For 7 crystals that contain vanadium, the density, elastic constant C44 and Young's modulus were calculated with SevenNet-l3i5 using SevenNet. The results are given in the table below.

```
crystal	density (g/cm³)	C44 (GPa)	Young's modulus (GPa)
Nb3V3As2 (R32)	7.82	94.67	216.38
Mg4VO5 (I4/m)	3.82	91.53	210.92
HfVO4 (I4_1md)	7.02	78.96	209.88
Nb2VCN2 (I4mm)	7.27	68.54	302.59
VCo3N (Pm-3m)	7.87	67.57	174.70
V3Mo (P4/mmm)	7.32	38.19	121.10
V4CrN5 (I4/m)	6.14	22.98	177.28
```

On the whole, the elastic constant C44 and the Young's modulus rose together: crystals whose elastic constant C44 was higher mostly also had a higher Young's modulus. Compared with Nb2VCN2, Mg4VO5 had a higher elastic constant C44 (91.53 GPa against 68.54 GPa) but a lower Young's modulus (210.92 GPa against 302.59 GPa), contrary to the trend. With 94.67 GPa, Nb3V3As2 showed the highest elastic constant C44 of all entries. At the other end, the elastic constant C44 of V4CrN5 was 22.98 GPa. Grouping the crystals showed that the 3 that contain nitrogen had an average elastic constant C44 of 53.03 GPa, while the remaining ones had an average of 75.84 GPa. A similar elastic constant C44 did not imply a similar Young's modulus: Nb2VCN2 (68.54 GPa) and VCo3N (67.57 GPa) had values of Young's modulus of 302.59 GPa and 174.70 GPa, respectively.